# Crystals of two elements and their densities

The table lists 10 crystals of two elements together with their densities, as calculated with revPBE+D3(BJ) in GPAW. The mean atomic mass in the table follows from the formula alone, so no calculation was needed for it.

```
crystal,structure,mean atomic mass (u),density (g/cm³)
InPd,CsCl type,110.62,10.8
PtS2,CdI2 type,86.40,8.7
MoTe2,P6_3/mmc,117.05,8.5
NbC,rock salt,52.46,8.1
TaS2,P6_3/mmc,81.69,7.7
SbAs,R3m,98.34,6.8
ScGa3,Cu3Au type,63.53,6.5
GaN,wurtzite,41.87,5.8
TiS2,CdI2 type,37.33,3.6
Li2S,antifluorite,15.31,1.8
```

Where the density is higher, the mean atomic mass is usually higher too. Compare NbC with SbAs. The density is higher for NbC (8.1 g/cm³ against 6.8 g/cm³), but the mean atomic mass of NbC is lower (52.46 u against 98.34 u). In SbAs the atoms are heavier than in NbC, but they also take up more space, 24.08 Å³ versus 10.82 Å³ per atom. Because density is mass divided by volume, this larger volume is what makes SbAs the less dense one. At the top end of the density column is InPd (10.8 g/cm³), and at the bottom end is Li2S (1.8 g/cm³).